Gathered in the table are 15 crystals of three elements, together with their maximum zone-centre phonon frequency without LO shift and density as calculated with VASP using PBEsol.

```
crystal   structure  max. phonon at Γ, no LO shift (cm⁻¹)  density (g/cm³)
K2CaH4       I4/mmm                                1267.0             1.52
GeSnO4        F-43m                                1015.7             2.87
Li2MgCd       F-43m                                 336.5             3.33
Al5GaN6          Pm                                 779.9             3.76
Mg6BiAs3       R-3m                                 329.6             3.87
SrMoSe4      I4_1/a                                 348.7             4.83
Si2GeN4         R3m                                 930.7             4.97
TiSnO4       I4_1md                                 755.2             5.64
Al2CuAg        P2/m                                 341.9             6.33
Ag2ClF       P4/mmm                                 262.1             6.47
NiAgSn2       P-3m1                                 215.8             8.68
Ta3Si5Ge         C2                                 406.9             9.57
LiHg2Bi     Heusler                                 123.2            10.81
TaNbBi2          Cm                                 216.2            12.85
TaAgW2         Cmm2                                 202.1            16.66
```

In most of these crystals a higher maximum zone-centre phonon frequency without LO shift is matched by a lower density, although this holds as a tendency rather than a rule. One departure from the trend concerns Si2GeN4 and Li2MgCd. Although the maximum zone-centre phonon frequency without LO shift of Si2GeN4 is higher, at 930.7 cm⁻¹ compared with 336.5 cm⁻¹, its density is higher, 4.97 g/cm³ against 3.33 g/cm³. At one end of the range of densities stands TaAgW2 with 16.66 g/cm³, at the other K2CaH4 with 1.52 g/cm³.